## The elastic constant C12, elastic constant C11 and density of crystals of three elements from calculation

For 14 crystals of three elements, the elastic constant C12, elastic constant C11 and density were computed at the PET-MAD-S 1.6 level with UPET. The values are given in the table.

| crystal | structure | C12 (GPa) | C11 (GPa) | density (g/cm³) |
|---|---|---|---|---|
| TiTaN2 | P-6m2 | 166 | 562 | 10.6 |
| NaMoC3 | cubic perovskite | 11 | 402 | 3.8 |
| NbIrRu2 | P4/mmm | 193 | 365 | 13.8 |
| AlRu2W | Heusler | 181 | 311 | 12.1 |
| Al4PN3 | P3m1 | 94 | 244 | 3.0 |
| Al3GaPd4 | R3 | 97 | 222 | 8.3 |
| ScBSe3 | I-4m2 | 71 | 152 | 4.7 |
| Be2HgP2 | P-3m1 | 66 | 137 | 6.0 |
| TiTaCu2 | Heusler | 178 | 121 | 10.2 |
| Zn6Se5S | P3m1 | 45 | 104 | 5.1 |
| InCu2Au | F-43m | 113 | 103 | 11.7 |
| Cu2AgPb | F-43m | 95 | 81 | 10.8 |
| Sr2AgPt | R3m | 53 | 77 | 5.6 |
| Cs3RbI4 | Im-3m | 5 | 26 | 4.3 |

The data showed a general tendency for the elastic constant C12 to be higher where the density was higher. Against this tendency, the density of Zn6Se5S (5.1 g/cm³) exceeded that of Al4PN3 (3.0 g/cm³), while the elastic constant C12 of Zn6Se5S, at 45 GPa, was lower than that of Al4PN3, at 94 GPa. InCu2Au and TiTaCu2 also departed from the trend. Although the density of InCu2Au (11.7 g/cm³) was higher than that of TiTaCu2 (10.2 g/cm³), the elastic constant C12 of InCu2Au was lower, at 113 GPa compared with 178 GPa. The density ranged from 3.0 g/cm³ for Al4PN3 to 13.8 g/cm³ for NbIrRu2. The 3 crystals that contain copper had a mean density of 10.9 g/cm³, compared with 7.0 g/cm³ for the others.